**Crystals that contain selenium: density and mean nearest-neighbour distance**

Here are the calculated density and mean nearest-neighbour distance of 14 crystals that contain selenium. Method: rev-vdW-DF2, run in VASP. The mean atomic mass is not a calculated result. It follows from the formula.

| crystal | structure | density (g/cm³) | mean nearest-neighbour distance (Å) | mean atomic mass (u) |
|---|---|---|---|---|
| Ti4Se7S | P3m1 | 5.085 | 2.5319 | 65 |
| GeSnSe2 | Cmc2_1 | 5.640 | 2.6997 | 87 |
| Ta3WTe2Se6 | P3m1 | 8.776 | 2.6247 | 121 |
| Ti2PtSe2S4 | P-3m1 | 5.347 | 2.4437 | 64 |
| GeSn2Se3S3 | P3m1 | 5.035 | 2.6136 | 71 |
| PtMoTe3Se | P3m1 | 8.565 | 2.6779 | 125 |
| Mo4Se7S | R3m | 6.649 | 2.4948 | 81 |
| W2Sn3Se5S5 | P3m1 | 6.317 | 2.5802 | 85 |
| MnSeS | P2/m | 4.968 | 2.3649 | 55 |
| Ga5In3Se6S2 | P3m1 | 4.915 | 2.5180 | 77 |
| GaInTeSe | P3m1 | 5.337 | 2.6551 | 98 |
| Zr2TiSe4S2 | P-3m1 | 4.926 | 2.6104 | 68 |
| Cd2TeSe | R-3m | 7.006 | 2.9121 | 108 |
| ReMoTe2SeS | P3m1 | 8.256 | 2.5581 | 108 |

The mean nearest-neighbour distance is largest for Cd2TeSe, with 2.9121 Å, and smallest for MnSeS, with 2.3649 Å. Where the mean atomic mass is higher, the mean nearest-neighbour distance is usually larger too. Ta3WTe2Se6 is an exception. Its mean atomic mass is higher than that of GeSnSe2 (121 u against 87 u), but its mean nearest-neighbour distance is smaller (2.6247 Å against 2.6997 Å).